Using VASP and PBE, we obtained the volume per atom and density of 12 crystals of space group P-62m, listed in the table that follows. The mean atomic mass needs no calculation beyond the formula of each crystal.

```
crystal   volume per atom (Å³)  mean atomic mass (u)  density (g/cm³)
B4N3                     11.02                 12.18             1.83
Mg2Ti3O3                 16.14                 30.03             3.09
SnF5                     10.91                 35.62             5.42
Sr3Ti2O3                 23.18                 50.82             3.64
BeSn2S3                  20.63                 57.10             4.60
Ge5P                     18.52                 65.69             5.89
BeSe5                    20.41                 67.31             5.48
TiSe3                    24.11                 71.20             4.90
Ta2AlF3                  15.46                 74.31             7.98
Ru2Mo                    14.44                 99.36            11.43
TaRu2                    15.24                127.70            13.91
TlPdIr                   18.59                167.67            14.97
```

Looking at the volume per atom, the largest value belongs to TiSe3 (24.11 Å³) and the smallest to SnF5 (10.91 Å³). The volume per atom and the mean atomic mass do not appear to be related in any systematic way here. Ge5P and TlPdIr have almost the same volume per atom (18.52 Å³ and 18.59 Å³) but a clearly different mean atomic mass: 65.69 u against 167.67 u. Of the crystals listed, 3 contain titanium. Their volume per atom averages 21.14 Å³, against 16.14 Å³ for the remaining ones.